# Films with (110) faces compared by density of states near the Fermi level and work function

Values: density of states near the Fermi level and work function of 12 films with (110) faces, obtained from r2SCAN calculations run in the unnamed plane-wave code. The crystal structures were relaxed beforehand with PBE.

| crystal | crystal structure | film | DOS within 0.2 eV of the Fermi level (states/eV per atom) | work function (eV) |
|---|---|---|---|---|
| NiMoSi(110) | half-Heusler | 9.9 Å | 0.75 | 4.93 |
| Al5NiPt2Ru2(110) | P4mm | 8.7 Å | 0.41 | 4.84 |
| FeHgPt2(110) | P4/mmm | 8.1 Å | 0.63 | 4.76 |
| ReMoTe2S2(110) | Imm2 | 15.3 Å | 0.30 | 4.73 |
| WB(110) | I4_1/amd | 4.4 Å | 0.36 | 4.63 |
| Co(110) | fcc | 7.5 Å | 0.93 | 4.54 |
| Ti3Pd5(110) | P4/mmm | 4.7 Å | 0.94 | 4.38 |
| IrSn4(110) | Ccce | 11.3 Å | 0.36 | 4.25 |
| Fe3CoB2(110) | Fmm2 | 7.2 Å | 0.52 | 4.07 |
| ScAg2(110) | I4/mmm | 10.1 Å | 0.66 | 4.07 |
| HfTiSi2Ge2(110) | F222 | 8.7 Å | 0.48 | 4.00 |
| TiTaSi4(110) | C2/m | 10.3 Å | 0.43 | 3.62 |

In this table, work function and density of states near the Fermi level show no clear relation. With work function 4.76 eV for FeHgPt2(110) and 4.73 eV for ReMoTe2S2(110), the two are close, yet their densities of states near the Fermi level differ clearly: 0.63 states/eV per atom against 0.30 states/eV per atom. At the extremes of density of states near the Fermi level stand Ti3Pd5(110) with 0.94 states/eV per atom and ReMoTe2S2(110) with 0.30 states/eV per atom.